# Computed volume per atom and formation energy of crystals of four elements

This table holds calculated values, not measured ones: the volume per atom and formation energy of 17 crystals of four elements, obtained with r2SCAN+SOC in the unnamed plane-wave code.

| crystal | structure | volume per atom (Å³) | formation energy (eV/atom) |
|---|---|---|---|
| TiTaVN3 | P-6 | 10.38 | -1.3337 |
| TaMoCN | Pmm2 | 10.58 | -0.7590 |
| HfTaVC3 | Imm2 | 10.87 | -0.7612 |
| TaNbCN | R3m | 11.03 | -0.9469 |
| Ta2RuCN2 | Pm | 11.46 | -0.3428 |
| ZrTaCN | R3m | 11.65 | -1.2583 |
| Ti2TaWN2 | P4mm | 12.27 | -0.6043 |
| TiNb2SiC4 | P3m1 | 12.93 | -0.1383 |
| TiAlWC | P-3m1 | 13.40 | -0.4335 |
| ZrTiSi2Ge2 | F222 | 16.19 | -0.4481 |
| AlWSe2S2 | Cmmm | 20.69 | -0.5519 |
| Sn4TeSeS6 | R3m | 25.46 | -0.4320 |
| MgSiSbAs | I2_12_12_1 | 26.60 | -0.2447 |
| Hg6Te3SeS2 | P31m | 30.93 | -0.2081 |
| Ga3InBBi5 | R3m | 31.38 | 0.2477 |
| In2AgBiSe2 | I-4m2 | 31.47 | -0.3206 |
| CdAg2GeTe4 | I-42m | 32.31 | -0.2036 |

I find the highest formation energy for Ga3InBBi5, 0.2477 eV/atom, and the lowest for TiTaVN3, -1.3337 eV/atom. A higher formation energy usually goes with a larger volume per atom here.

The tendency does not hold for Ta2RuCN2 and AlWSe2S2. The formation energy of Ta2RuCN2 is -0.3428 eV/atom and that of AlWSe2S2 is -0.5519 eV/atom, but the volume per atom of Ta2RuCN2, 11.46 Å³, is smaller than the 20.69 Å³ of AlWSe2S2. A similar formation energy does not guarantee a similar volume per atom. TiAlWC has -0.4335 eV/atom and Sn4TeSeS6 has -0.4320 eV/atom, but their volumes per atom are 13.40 Å³ and 25.46 Å³. Of the crystals in the table, 7 contain tantalum. Their mean formation energy is -0.8580 eV/atom, while the others average -0.2733 eV/atom.